We look at 9 films that contain iodine. Their minimum direct gap, ionisation energy and electron affinity were calculated with SCAN. The code was VASP. The structures used here come from an earlier relaxation with PBEsol.

```
crystal        crystal structure    film  minimum direct gap (eV)  ionisation energy (eV)  electron affinity (eV)
CsI(110)               rock salt  10.8 Å                     4.19                   5.407                    1.22
KI(001)                rock salt  10.5 Å                     4.71                   5.946                    1.24
LiIO3(10-10)                P6_3   9.4 Å                     4.24                   6.804                    2.57
KIO3(010)                 P2_1/m  12.7 Å                     3.75                   6.387                    2.65
Cd2P3I(001)                 C2/c   3.7 Å                     1.73                   5.051                    3.47
InI(001)                    Cmcm  14.1 Å                     1.85                   5.341                    3.49
Cs2ZrI6(111)               Fm-3m  20.0 Å                     2.15                   5.798                    3.69
CsI3(010)                   Pnma  13.6 Å                     2.15                   5.887                    3.78
Mg2AsI(11-20)               P3m1   6.2 Å                     1.29                   4.990                    3.80
```

Mg2AsI(11-20) has the largest electron affinity, at 3.80 eV. CsI(110) has the smallest, at 1.22 eV. There is a tendency here. A larger electron affinity mostly means a smaller minimum direct gap. CsI3(010) and Cd2P3I(001) are one exception. The electron affinity of CsI3(010) is larger (3.78 eV against 3.47 eV). But its minimum direct gap is larger (2.15 eV against 1.73 eV).